# Distance to the site's neighbours, change in volume per atom and density of states near the Fermi level in point defects in crystals that contain titanium

The table below lists the distance to the site's neighbours, change in volume per atom and density of states near the Fermi level of 12 point defects in crystals that contain titanium, all of which I calculated with r2SCAN in the unnamed plane-wave code.

```
crystal     crystal structure                      defect  mean distance to neighbours (Å)  change in volume (%)  DOS within 0.4 eV of the Fermi level (states/eV per atom)
TiTa3C4                  Pmmm  Sc-doped, cell of 32 atoms                             2.26                   0.4                                                        0.3
Hf2Ti3N5               I4/mmm   C-doped, cell of 50 atoms                             2.13                   0.3                                                        0.4
Ti3Mn8Al                 P3m1   V-doped, cell of 36 atoms                             2.75                  -0.6                                                        1.1
Ti2GaN               P6_3/mmc  Zn-doped, cell of 32 atoms                             2.89                   0.1                                                        0.4
Ti3Au                   Pm-3n                      25% Ni                             2.78                  -2.3                                                        1.1
Hf2Ti2NbN5                R3m                      25% Zr                             2.26                   0.3                                                        0.4
TiS                 NiAs type   W-doped, cell of 36 atoms                             2.48                  -0.4                                                        0.6
Ti2NbSi2               P4/mbm  Zr-doped, cell of 30 atoms                             2.70                   1.4                                                        0.5
ZrTiN2                   R-3m                      25% Hf                             2.23                   2.6                                                        0.4
Ti                        hcp                    3.12% Ga                             2.86                  -0.7                                                        1.1
Ti2N                 I4_1/amd                       25% C                             2.08                   1.5                                                        0.5
Ti3WSi2Ge2                 Pm  Zn-doped, cell of 32 atoms                             2.77                   0.3                                                        0.6
```

- I find the largest distance to the site's neighbours for Zn-doped Ti2GaN and the smallest for Ti2N with 25% C, at 2.89 Å and 2.08 Å respectively.
- I see a general tendency for the distance to the site's neighbours to be smaller in crystals whose change in volume per atom is larger.
- The tendency does not hold for Zr-doped Ti2NbSi2 and C-doped Hf2Ti3N5: with 1.4 % the change in volume per atom of Zr-doped Ti2NbSi2 is larger than the 0.3 % of C-doped Hf2Ti3N5, while the distance to the site's neighbours of Zr-doped Ti2NbSi2, 2.70 Å, is larger than that of C-doped Hf2Ti3N5, 2.13 Å.